Below are band gaps for 6 crystals that contain tellurium. The values were computed with PBEsol+D3(BJ), using PySCF. The calculations use structures relaxed earlier with PBEsol. Unlike the other values, the mean atomic mass is not computed. It is derived from the formula.

| crystal | structure | mean atomic mass (u) | band gap (eV) |
|---|---|---|---|
| HgPbTeS | R3m | 142 | 0.0 |
| ZnTe | wurtzite | 96 | 1.3 |
| Sr3TeO2 | P-3m1 | 70 | 0.2 |
| Li2Te | antifluorite | 47 | 2.9 |
| HgCdTe2 | P3m1 | 142 | 0.0 |
| In2Te3 | P6_1 | 122 | 0.7 |

In most cases, the larger the band gap, the lower the mean atomic mass. ZnTe and Sr3TeO2 depart from this. The band gap of ZnTe is larger (1.3 eV against 0.2 eV), but its mean atomic mass is higher (96 u against 70 u).

With PBEsol+D3(BJ), calculated band gaps usually fall below measurement.